Results for crystals that contain chlorine: volume per atom and density

We calculated the volume per atom and density of 9 crystals that contain chlorine with PET-MAD-S 1.6, using UPET, and collected the results in this table. The mean atomic mass column comes straight from the chemical formula, not from the calculations.

```
crystal	structure	volume per atom (Å³)	mean atomic mass (u)	density (g/cm³)
Na2AlTlCl6	P4/mmm	30.1	49	2.71
CaCdAsCl	P-6m2	28.5	66	3.82
Rb2CuSbCl6	Fm-3m	27.3	57	3.46
Na2Cl3	R-3c	24.9	30	2.03
LiCuBrCl	R3m	21.7	46	3.55
LiAg3Cl4	C2/m	20.4	59	4.80
Ag2ClF	P4/mmm	18.2	68	6.16
Cu2AuCl3	P-3m1	17.7	72	6.74
V2Cl	C222	15.0	46	5.08
```

The volume per atom and the density mostly move in opposite directions, so a larger volume per atom usually means a lower density. Compare CaCdAsCl with Na2Cl3. Although the volume per atom of CaCdAsCl is larger (28.5 Å³ against 24.9 Å³), its density is higher, at 3.82 g/cm³ against 2.03 g/cm³. The density of CaCdAsCl is higher than that of Na2Cl3, even though CaCdAsCl has the larger volume per atom. The reason is that its atoms are heavier on average, 66 u against 30 u. Since density is the mean atomic mass divided by the volume per atom, the heavier atoms more than make up for the extra room. Na2AlTlCl6 comes out on top for volume per atom with 30.1 Å³, while V2Cl sits at the bottom with 15.0 Å³.